Below: in-plane Young's modulus, band gap and mean nearest-neighbour distance for 11 single layers, as calculated with WC in SIESTA.

| crystal | in-plane Young's modulus (N/m) | band gap (eV) | mean nearest-neighbour distance (Å) |
|---|---|---|---|
| MgCl2 | 37.38 | 6.345 | 2.5177 |
| BN | 274.50 | 4.525 | 1.4574 |
| CdCl2 | 27.50 | 4.227 | 2.6352 |
| PbSe | 53.38 | 1.298 | 2.8289 |
| BP | 128.74 | 0.916 | 1.8760 |
| BAs | 111.54 | 0.878 | 1.9639 |
| BSb | 86.64 | 0.420 | 2.1575 |
| GeSnSe4 | 63.65 | 0.250 | 2.6277 |
| FeBr2 | 39.36 | 0.000 | 2.5894 |
| TaSe2 | 80.30 | 0.000 | 2.6036 |
| FeCl2 | 42.19 | 0.000 | 2.4390 |

The in-plane Young's modulus ranged from 27.50 N/m for CdCl2 up to 274.50 N/m for BN. The table showed a tendency for the mean nearest-neighbour distance to be smaller in crystals whose in-plane Young's modulus was higher. PbSe and MgCl2 were one exception. Although PbSe had the higher in-plane Young's modulus (53.38 N/m, against 37.38 N/m for MgCl2), its mean nearest-neighbour distance of 2.8289 Å was larger than the 2.5177 Å of MgCl2. The 4 crystals that contain boron had a mean in-plane Young's modulus of 150.36 N/m. The others had a mean of 49.11 N/m.